Computed outward shift of the neighbours and maximum atomic spin moment for point defects in crystals that contain iron

Below are calculated outward shift of the neighbours and maximum atomic spin moment for 11 point defects in crystals that contain iron. The values come from PBE calculations run in Quantum ESPRESSO.

| crystal | crystal structure | defect | mean outward shift of neighbours (Å) | max. spin moment of an atom (μB) |
|---|---|---|---|---|
| LaFeSi | P4/nmm | Si vacancy, cell of 23 atoms | -0.02 | 0.15 |
| FeS2 | Pa-3 | Fe vacancy, cell of 23 atoms | 0.07 | 0.30 |
| VFeCoSi | F-43m | Co-on-V antisite, cell of 32 atoms | 0.02 | 1.34 |
| Fe7Co | Im-3m | Fe vacancy (next to 2 Co and 6 Fe), cell of 31 atoms | -0.08 | 2.62 |
| FeNi | R-3m | Fe vacancy, cell of 31 atoms | -0.04 | 2.65 |
| Mn2FeIr | Heusler | Ir-on-Mn antisite, cell of 32 atoms | 0.03 | 2.72 |
| FeCo | CsCl type | Co-on-Fe antisite, cell of 32 atoms | 0.02 | 2.86 |
| FeAl2O4 | spinel | Fe vacancy, cell of 27 atoms | 0.06 | 3.53 |
| BiFeO3 | R3c | Fe vacancy, cell of 29 atoms | 0.24 | 3.55 |
| ZrFe2PbO6 | R3 | Pb-on-Fe antisite (site 2 of 2), cell of 30 atoms | 0.44 | 3.62 |
| LiFePHO5 | P-1 | O vacancy (site 5 of 5), cell of 35 atoms | 0.09 | 3.76 |

The Pb-on-Fe antisite in ZrFe2PbO6 has the largest outward shift of the neighbours in the table (0.44 Å), and the Fe vacancy in Fe7Co has the smallest outward shift of the neighbours (-0.08 Å). Where the maximum atomic spin moment is larger, the outward shift of the neighbours is usually larger too. The Co-on-Fe antisite in FeCo has a larger maximum atomic spin moment than the Fe vacancy in FeS2, 2.86 μB against 0.30 μB, but a smaller outward shift of the neighbours, 0.02 Å against 0.07 Å. This runs against the trend.